Crystals of space group Fm-3m: volumes per atom

The table lists volumes per atom for 11 crystals of space group Fm-3m, calculated at the PBE level with GPAW. Mean atomic masses are taken from the formulas rather than computed.

| crystal | volume per atom (Å³) | mean atomic mass (u) |
|---|---|---|
| V2CdO6 | 11.67 | 34.48 |
| Cu3Si | 12.27 | 54.68 |
| NaSr2LiH6 | 12.34 | 21.12 |
| MgMoPb2O6 | 12.91 | 63.06 |
| Cu3Pt | 13.08 | 96.43 |
| K2PtH6 | 15.16 | 31.04 |
| Ba2TaBiO6 | 16.36 | 76.06 |
| Li6MnCl8 | 18.50 | 25.35 |
| Na6MnCl8 | 24.06 | 31.77 |
| Rb2TiCl6 | 29.57 | 47.94 |
| K6MnCl8 | 32.51 | 38.21 |

Across the table, the volume per atom gives little indication of the mean atomic mass. In the series Li6MnCl8 18.50 Å³, Na6MnCl8 24.06 Å³, K6MnCl8 32.51 Å³, the volume per atom increases steadily.